This entry records maximum shift of a host atom and defect formation energy of 8 lithium interstitials. The values were calculated with PBEsol, using CP2K 2026.2.

| crystal | crystal structure | defect | max. shift of a host atom (Å) | defect formation energy (eV) |
|---|---|---|---|---|
| BSbO4 | I-4 | Li interstitial, cell of 25 atoms | 0.635 | -2.966 |
| ZrTi3O8 | Cm | Li interstitial, cell of 37 atoms | 0.093 | -1.616 |
| PbSe | I4/mmm | Li interstitial, +1% biaxial strain in the (001) plane, cell of 33 atoms | 0.306 | -0.507 |
| PbTe | rock salt | Li interstitial, cell of 33 atoms | 0.277 | -0.264 |
| GaSb | zinc blende | Li interstitial, cell of 33 atoms | 0.085 | -0.149 |
| KSnAs | P6_3mc | Li interstitial, cell of 25 atoms | 0.249 | 0.413 |
| Ba3ZrSn2O9 | P4/mmm | Li interstitial, cell of 31 atoms | 0.374 | 0.669 |
| SiO2 | P3_221 | Li interstitial, cell of 28 atoms | 0.231 | 1.494 |

The highest defect formation energy was found for the Li interstitial in SiO2, at 1.494 eV. The lowest defect formation energy was that of the Li interstitial in BSbO4, at -2.966 eV. Sorting by defect formation energy gave no clear order in maximum shift of a host atom.

Defect energies are for neutral defects, with atoms taken from or given to the pure elements.